For 13 crystals that contain copper, the table gives the shear modulus, Debye temperature and elastic constant C33 that r2SCAN calculations in GPAW yield.

```
crystal,structure,shear modulus (GPa),elastic Debye temperature (K),C33 (GPa)
Cu2HgBr4,I-42m,6.14,117,21
TlCuTe2,P-4m2,17.30,167,58
AlCdCuHgSe4,I-4,21.01,215,74
NaCuAs,P6_3/mmc,21.38,269,40
NbCu3Te3Se,R3m,23.68,221,60
NaCuS,P4/nmm,28.98,352,88
Al3CuAs2Te2,P-4m2,34.29,311,96
Al3CuAs2Se2,P-4m2,36.62,348,104
Ga3CuAs2Se2,P-4m2,37.94,312,104
ZnCu2SiS4,I-4,38.20,391,119
Al3CuAs2S2,P-4m2,40.11,404,112
Al2Cu,I4/mcm,42.64,422,202
Be2GaCuS4,I-42m,50.83,495,143
```

- The shear modulus and the Debye temperature tend to rise together: a higher shear modulus usually comes with a higher Debye temperature.
- Ga3CuAs2Se2 runs against this tendency: its shear modulus is higher than that of NaCuS (37.94 GPa against 28.98 GPa), yet its Debye temperature is lower (312 K against 352 K).
- The Debye temperature drops steadily as we replace one element by the next one down its group: Al3CuAs2S2 404 K, Al3CuAs2Se2 348 K, Al3CuAs2Te2 311 K.